Here the calculated distance to the site's neighbours and change in volume per atom are shown for 6 strontium-doped crystals that contain phosphorus. The values come from r2SCAN calculations carried out in the unnamed code.

```
crystal    crystal structure                      defect  mean distance to neighbours (Å)  change in volume (%)
InP              zinc blende  Sr-doped, cell of 32 atoms                           2.8731                 2.624
MoP                  WC type  Sr-doped, cell of 36 atoms                           2.6586                 3.553
Ba3P                P6_3/mcm  Sr-doped, cell of 24 atoms                           3.0368                -1.276
YP5                   P2_1/m  Sr-doped, cell of 36 atoms                           3.1308                 1.400
BaCuSi2P3             P2_1/m  Sr-doped, cell of 42 atoms                           3.3580                -1.077
K4ZnP2                  R-3m  Sr-doped, cell of 28 atoms                           3.6233                -1.149
```

- The change in volume per atom mostly runs against the distance to the site's neighbours, so that a larger distance to the site's neighbours tends to come with a smaller change in volume per atom.
- One exception is Sr-doped BaCuSi2P3 compared with Sr-doped Ba3P: its distance to the site's neighbours is larger, 3.3580 Å against 3.0368 Å, but its change in volume per atom of -1.077 % is larger than the -1.276 % of Sr-doped Ba3P.
- The two ends of the distance to the site's neighbours column are Sr-doped K4ZnP2, whose value of 3.6233 Å is the largest, and Sr-doped MoP, whose value of 2.6586 Å is the smallest.